Below are the volume per atom and density of 16 crystals of space group Pm that contain sulfur. They were calculated with r2SCAN+D3(BJ). The program was the unnamed code. The column for mean atomic mass needs no calculation. It is taken from the chemical formula.

```
crystal      volume per atom (Å³)  mean atomic mass (u)  density (g/cm³)
Bi4Te2Se3S                 30.408                 136.0            7.427
Bi2Sb2Te3S3                29.756                 114.0            6.364
Bi4Te2SeS3                 29.386                 126.6            7.155
In2Bi2Te3S3                28.913                 112.7            6.470
GaIn3S4                    25.081                  67.8            4.489
Mg4TeS3                    24.630                  40.1            2.705
NbW3Te4S4                  22.535                 106.9            7.879
W3MoTe4S4                  22.446                 107.2            7.929
VW3Te4S4                   22.032                 103.4            7.795
ZrPtSe2S2                  21.912                  84.7            6.421
Hf2ReWSe3S5                20.713                  93.7            7.511
ZrTiSe2S4                  20.615                  53.2            4.282
TiPtSe2S2                  20.388                  77.5            6.312
VMo3Te2S6                  19.865                  65.5            5.478
Au2C2SN2O                  17.580                  61.8            5.833
Nb2SO3                     14.851                  44.3            4.955
```

Bi4Te2Se3S has the largest volume per atom in the table, at 30.408 Å³. Nb2SO3 has the smallest, at 14.851 Å³. The table shows a tendency. The volume per atom mostly grows with the mean atomic mass. TiPtSe2S2 and Mg4TeS3 form an exception. TiPtSe2S2 has the higher mean atomic mass of the two, with 77.5 u against 40.1 u. Its volume per atom, however, is smaller, with 20.388 Å³ against 24.630 Å³.